## A table of change in volume per atom, distance to the site's neighbours and density of states near the Fermi level for point defects in crystals that contain silicon

I calculated the change in volume per atom, distance to the site's neighbours and density of states near the Fermi level of 6 point defects in crystals that contain silicon with PBEsol. The program used was the unnamed code. The results are collected in the table.

| crystal | crystal structure | defect | change in volume (%) | mean distance to neighbours (Å) | DOS within 0.4 eV of the Fermi level (states/eV per atom) |
|---|---|---|---|---|---|
| Ti3Ta2Si3 | Ama2 | 12.5% Sc | 0.9 | 3.04 | 0.7 |
| TiTaSi4 | Amm2 | Sb-doped, cell of 30 atoms | 2.8 | 2.77 | 0.5 |
| Si3C | R3m | 6.25% B | 0.8 | 2.01 | 0.2 |
| NiSi2 | fluorite | Rh-doped, cell of 48 atoms | -0.2 | 2.52 | 0.3 |
| ZrTi3Si8 | Amm2 | As-doped, cell of 36 atoms | 0.5 | 2.64 | 0.3 |
| SiSn | R3m | 6.25% Ga | 0.2 | 2.53 | 0.1 |

Most crystals with a larger distance to the site's neighbours also show a higher density of states near the Fermi level. This does not have to hold for every pair. Comparing SiSn with 6.25% Ga and Si3C with 6.25% B shows an exception. The distance to the site's neighbours is larger for SiSn with 6.25% Ga (2.53 Å) than for Si3C with 6.25% B (2.01 Å). The density of states near the Fermi level, however, is lower for SiSn with 6.25% Ga (0.1 states/eV per atom) than for Si3C with 6.25% B (0.2 states/eV per atom). I split the table into two groups. The 3 crystals that contain titanium have a mean density of states near the Fermi level of 0.5 states/eV per atom. For the rest, the mean is 0.2 states/eV per atom.